This table holds mean nearest-neighbour distance, effective hole mass, density and formation energy for 12 crystals that contain silicon, each obtained from LAK calculations run in VASP.

```
crystal            mean nearest-neighbour distance (Å)  hole mass (mₑ)  density (g/cm³)  formation energy (eV/atom)
ScNbSi2O8 (I-4m2)                                 1.70           2.480              4.2                      -3.215
HfSiGeSnO8 (Imm2)                                 1.86           1.652              6.9                      -2.553
Ti2SiGeO8 (Imm2)                                  1.85           1.627              4.6                      -2.831
HfSiGe2O8 (Immm)                                  1.85           1.625              6.7                      -2.546
HfSi2SnO8 (Immm)                                  1.84           1.577              6.6                      -2.742
SiO2 (rutile)                                     1.76           1.274              4.2                      -2.843
Ti2SiPbO6 (P4mm)                                  1.92           0.788              5.0                      -2.527
Sr3Si2As4 (C2/c)                                  2.64           0.442              4.1                      -0.911
SiC7 (P-43m)                                      1.64           0.393              3.4                       0.427
Si9Sn (I-4m2)                                     2.40           0.233              2.8                       0.082
Si5Sn (I-4m2)                                     2.42           0.208              3.2                       0.123
Si2Ge3Sn (Cm)                                     2.47           0.113              4.4                       0.092
```

- ScNbSi2O8 has the largest effective hole mass in the table, 2.480 mₑ, and Si2Ge3Sn the smallest, 0.113 mₑ.
- The formation energy and the effective hole mass tend to move in opposite directions across the table.
- The trend breaks for HfSiGeSnO8 and SiO2. Although the formation energy of HfSiGeSnO8 is higher, at -2.553 eV/atom against -2.843 eV/atom, its effective hole mass of 1.652 mₑ is larger than the 1.274 mₑ of SiO2.
- Averaged over the 7 crystals that contain oxygen, the effective hole mass is 1.575 mₑ. The remaining entries average 0.278 mₑ.